For 6 single layers we computed the effective hole mass and band gap at the r2SCAN level in VASP. The results are given in the following table. We took structures that had already been relaxed with PBEsol.

| crystal | hole mass (mₑ) | band gap (eV) |
|---|---|---|
| GaInS2 | 3.9 | 2.586 |
| Pb3ICl5 | 2.0 | 3.349 |
| W2Se3S | 0.4 | 1.825 |
| Sn3Se2S4 | 0.4 | 1.291 |
| Zr2SeS3 | 0.2 | 1.028 |
| In2SbI | 0.2 | 1.468 |

On the whole, the effective hole mass goes up with the band gap: where the band gap is larger, the effective hole mass is mostly larger too. One exception is Pb3ICl5 compared with GaInS2: Pb3ICl5 has the larger band gap of the two (3.349 eV against 2.586 eV), yet its effective hole mass is smaller (2.0 mₑ against 3.9 mₑ). For the band gap, the range runs from 1.028 eV for Zr2SeS3 up to 3.349 eV for Pb3ICl5. On average, the band gap is 1.381 eV for the 3 crystals that contain selenium and 2.468 eV for all others.